Calculated Grüneisen parameter and heat capacity at 300 K of crystals of two elements

Given below are Grüneisen parameter and heat capacity at 300 K of 11 crystals of two elements, as calculated with PBEsol using VASP 6.6.1. The mean atomic mass column is fixed by composition and is not a result of the calculations.

| crystal | Grüneisen parameter at 300 K | isobaric heat capacity at 300 K (J/(K·mol of atoms)) | mean atomic mass (u) |
|---|---|---|---|
| Au3Rh (Cu3Au type) | 2.8 | 25.65 | 173.5 |
| Nb3Ir (Pm-3n) | 1.6 | 24.26 | 117.7 |
| Nb3W (Fm-3m) | 1.7 | 24.51 | 115.6 |
| TiPd3 (Cu3Au type) | 2.3 | 24.36 | 91.8 |
| MoAs (I4_1md) | 1.6 | 23.58 | 85.4 |
| PdGe2 (fluorite) | 1.9 | 24.78 | 83.9 |
| Ca3Sb2 (P-3m1) | 1.6 | 24.71 | 72.8 |
| CuBr (wurtzite) | 1.0 | 24.39 | 71.7 |
| NiCu2 (Immm) | 2.0 | 24.10 | 61.9 |
| LiZn3 (P6_3/mmc) | 1.8 | 23.91 | 50.8 |
| Al2Cu (Cmcm) | 2.4 | 24.19 | 39.2 |

The heat capacity at 300 K and the Grüneisen parameter vary independently of each other in this set, as far as can be seen. A close match in heat capacity at 300 K is found for Nb3Ir and Al2Cu, at 24.26 J/(K·mol of atoms) and 24.19 J/(K·mol of atoms). In Grüneisen parameter they are clearly apart, at 1.6 and 2.4. Au3Rh has the largest Grüneisen parameter in the table, at 2.8. CuBr has the smallest, at 1.0.